Calculated with LDA in Quantum ESPRESSO 7.5, the net spin moment per atom and density of states near the Fermi level of 6 crystals of three elements are set out below.

| crystal | structure | net moment per atom (μB) | DOS within 0.2 eV of the Fermi level (states/eV per atom) |
|---|---|---|---|
| SrCo2P2 | I4/mmm | 0.000 | 0.829 |
| NbVC2 | P-6m2 | 0.001 | 0.930 |
| ZnNiPd2 | Pmm2 | 0.087 | 0.945 |
| Nb4CrN5 | R-3m | 0.159 | 0.472 |
| MnGaSn | P4/nmm | 0.535 | 0.768 |
| SrFeO3 | cubic perovskite | 0.682 | 0.224 |

On the whole, a higher density of states near the Fermi level goes with a smaller net spin moment per atom. One departure from the tendency involves ZnNiPd2 and SrCo2P2. Although ZnNiPd2 has the higher density of states near the Fermi level of the two, at 0.945 states/eV per atom against 0.829 states/eV per atom, its net spin moment per atom of 0.087 μB is larger than the 0.000 μB of SrCo2P2. The values of density of states near the Fermi level span the interval between SrFeO3, with 0.224 states/eV per atom, and ZnNiPd2, with 0.945 states/eV per atom.